For 14 crystals of space group P-1, lattice parameter b and bulk modulus were computed with SevenNet 0.13.0 at the SevenNet-0+D3(BJ) level and are collected below.

```
crystal      b (Å)  bulk modulus (GPa)
LiAgAu2Cl8    6.46                  15
SbI3Cl2F6     6.28                   9
CuPbH12N2O6   5.67                  37
Sn3Se4S2      6.55                  32
TaBi3O7       6.85                 100
Mg10ZnCdO12   6.04                 147
Y2TaNbO8      5.81                 172
HfTiCl8       7.14                  13
CuSiH12N2O6   5.15                  48
LiAgAu2I8     7.18                  20
SbI3F8        6.26                   8
LiAgAu2Br8    6.70                  18
PH2C8SF3      5.94                  17
Bi3AsO7       6.95                  93
```

We see no systematic dependence of bulk modulus on lattice parameter b here. Among the 6 crystals that contain oxygen, the mean bulk modulus is 100 GPa. For all others it is 16 GPa. Bulk moduli range from 8 GPa for SbI3F8 to 172 GPa for Y2TaNbO8.